# Calculated elastic constant C13, elastic constant C11, Debye temperature and bulk modulus of crystals that contain titanium

This table collects calculated elastic constant C13, elastic constant C11, Debye temperature and bulk modulus for 8 crystals that contain titanium. All values come from SevenNet-0 calculations carried out in SevenNet 0.13.0.

```
crystal      structure  C13 (GPa)  C11 (GPa)  elastic Debye temperature (K)  bulk modulus (GPa)
ZrTiMoN3          P3m1      217.4      318.6                            433               245.4
TiTaNbC3         P-3m1      212.6      447.5                            571               279.2
TiTaCo9W          P4mm      186.5      265.2                            348               210.0
Ti2RuBiO6           R3      105.0      167.8                            312               127.3
Ti2GaCuO6           R3       97.0      290.2                            486               163.3
La2Ti3PdO10      I-4m2       79.3      278.2                            425               109.1
Sr2TiPbO6       P4/mmm       70.3      249.0                            475               130.2
Cs4TiGeCl12       R-3m        7.0       13.0                             98                 9.2
```

There is a general tendency for the bulk modulus to be higher in crystals with a higher elastic constant C13. The tendency does not hold for ZrTiMoN3 and TiTaNbC3. With an elastic constant C13 of 217.4 GPa, ZrTiMoN3 exceeds TiTaNbC3 (212.6 GPa), while its bulk modulus of 245.4 GPa is lower than the 279.2 GPa of TiTaNbC3.